The table lists the shear modulus, elastic constant C11 and density of 12 crystals that contain nickel, calculated with SevenNet-0 in SevenNet. The column of mean atomic mass is derived from the formula and is not a result of the calculations.

| crystal | mean atomic mass (u) | shear modulus (GPa) | C11 (GPa) | density (g/cm³) |
|---|---|---|---|---|
| MnFe2Ni (P3m1) | 56.3 | 114 | 419.9 | 8.74 |
| NiCuIr2 (P-6m2) | 126.7 | 62 | 374.2 | 16.11 |
| NiCuPt2 (P-6m2) | 128.1 | 55 | 336.0 | 15.33 |
| ZrCoNiSi2 (I-4m2) | 53.0 | 49 | 214.2 | 6.41 |
| Fe2Co3Ni3 (P-4m2) | 58.1 | 48 | 200.2 | 8.68 |
| Al2NiCu (P3m1) | 44.1 | 36 | 186.2 | 5.41 |
| Al5CoNi3Cu (P4mm) | 43.3 | 35 | 175.2 | 5.87 |
| Ni3PdSi2 (P-3m1) | 56.4 | 35 | 289.1 | 7.91 |
| MgCoNi2C (P4/mmm) | 42.5 | 32 | 205.7 | 6.40 |
| CoNiPtSi6 (P3m1) | 53.5 | 17 | 181.9 | 6.32 |
| K2NiAgF6 (Fm-3m) | 35.9 | 14 | 80.8 | 3.93 |
| NiCu2PbS4 (I-4) | 65.2 | 10 | 75.7 | 5.38 |

Crystals with a higher elastic constant C11 mostly have a higher density as well. An exception: ZrCoNiSi2, with a higher elastic constant C11 than Fe2Co3Ni3 (214.2 GPa against 200.2 GPa), has a density of 6.41 g/cm³, which is lower than the 8.68 g/cm³ of Fe2Co3Ni3.